Survey of gallium interstitials in crystals that contain phosphorus with respect to maximum gap near the Fermi level and maximum shift of a host atom

The following table contains 6 gallium interstitials in crystals that contain phosphorus. For each, the maximum gap near the Fermi level and maximum shift of a host atom were computed with PBE in VASP.

| crystal | crystal structure | defect | max. gap near the Fermi level (eV) | max. shift of a host atom (Å) |
|---|---|---|---|---|
| GaAlP2 | R3m | Ga interstitial, cell of 29 atoms | 0.8 | 0.3 |
| GaP | R-3m | Ga interstitial, cell of 29 atoms | 0.6 | 0.2 |
| AlGa2AsP2 | P3m1 | Ga interstitial, cell of 25 atoms | 0.5 | 0.2 |
| Ga2AsP | R3m | Ga interstitial, cell of 29 atoms | 0.5 | 0.2 |
| Ga4As3P | P-43m | Ga interstitial, cell of 33 atoms | 0.4 | 0.2 |
| GaIn5P6 | P3m1 | Ga interstitial, cell of 37 atoms | 0.3 | 0.1 |

A larger maximum gap near the Fermi level mostly goes together with a larger maximum shift of a host atom in this table. At the two ends of the range in maximum gap near the Fermi level are the Ga interstitial in GaIn5P6, with 0.3 eV, and the Ga interstitial in GaAlP2, with 0.8 eV.